Effective electron mass, density and band gap in crystals of space group I4_1md that contain oxygen

For 8 crystals of space group I4_1md that contain oxygen I computed the effective electron mass, density and band gap using PBE as implemented in VASP. The values are collected below. Unlike the other columns, the mean atomic mass needs no calculation, since the formula fixes it. PBE usually gives band gaps below the measured values.

| crystal | electron mass (mₑ) | density (g/cm³) | mean atomic mass (u) | band gap (eV) |
|---|---|---|---|---|
| YTaO4 | 1.03 | 6.867 | 56 | 3.3 |
| ScTaO4 | 0.94 | 6.591 | 48 | 3.2 |
| Ba2O3 | 1.34 | 5.423 | 65 | 3.0 |
| TaAlO4 | 1.22 | 7.098 | 45 | 2.6 |
| SnSiO4 | 0.26 | 5.636 | 35 | 2.1 |
| HfGeO4 | 0.33 | 7.715 | 53 | 1.8 |
| NaBiSO | 0.39 | 5.893 | 70 | 0.5 |
| SiPbO4 | 0.14 | 7.251 | 50 | 0.4 |

Of all entries, Ba2O3 comes out with the largest effective electron mass (1.34 mₑ), while SiPbO4 has the smallest (0.14 mₑ). Crystals with a larger effective electron mass mostly have a larger band gap as well, though not without exceptions.

An exception I find is Ba2O3, whose effective electron mass (1.34 mₑ) is larger than that of YTaO4 (1.03 mₑ) while its band gap (3.0 eV) is smaller than that of YTaO4 (3.3 eV). Mean effective electron mass: 1.06 mₑ over the 3 crystals that contain tantalum, 0.49 mₑ over the rest.